All change in volume per atom and distance to the site's neighbours values for the 14 point defects in crystals that contain carbon below were calculated in tblite at the GFN1-xTB level.

```
crystal,crystal structure,defect,change in volume (%),mean distance to neighbours (Å)
SiC7,P-42m,"Ge-doped, −1% biaxial strain in the (001) plane, cell of 32 atoms",0.341,1.82
Ti2CN,P4/mmm,"P-doped, cell of 32 atoms",3.826,2.31
Ti8CN3,P-4m2,"O-doped, cell of 24 atoms",0.376,2.14
Si4SnC5,P3m1,6.67% N,-0.457,1.94
TiC,rock salt,"Mg-doped, cell of 54 atoms",-0.779,2.21
Si3PbC4,P3m1,"Ta-doped, cell of 32 atoms",-1.540,2.14
Ti6CN5,P2/m,10% P,5.487,2.33
Si4Ge3C,P-43m,6.25% Al,0.722,2.26
TaSi3C4,P3m1,4.17% N,-0.478,2.05
Ti3CN2,P-3m1,25% B,2.949,2.19
Ti8CN7,Cmmm,14.3% P,9.266,2.30
Si7SnC8,F-43m,12.5% As,8.169,2.30
C,Fmmm,"N-doped, cell of 64 atoms",-0.373,1.40
Ti2C,I4_1/amd,"O-doped, cell of 24 atoms",-0.139,2.14
```

Of all the crystals in the table, Ti6CN5 with 10% P shows the largest distance to the site's neighbours (2.33 Å) and N-doped C the smallest (1.40 Å). The change in volume per atom and the distance to the site's neighbours tend to rise together: where the change in volume per atom is larger, the distance to the site's neighbours is mostly larger too.

This is not without exceptions. Ge-doped SiC7, whose change in volume per atom of 0.341 % is larger than that of Mg-doped TiC (−0.779 %), has a distance to the site's neighbours of 1.82 Å, which is smaller than the 2.21 Å of Mg-doped TiC. Taken separately, the 7 crystals that contain titanium average 2.23 Å in distance to the site's neighbours, and the rest average 1.99 Å.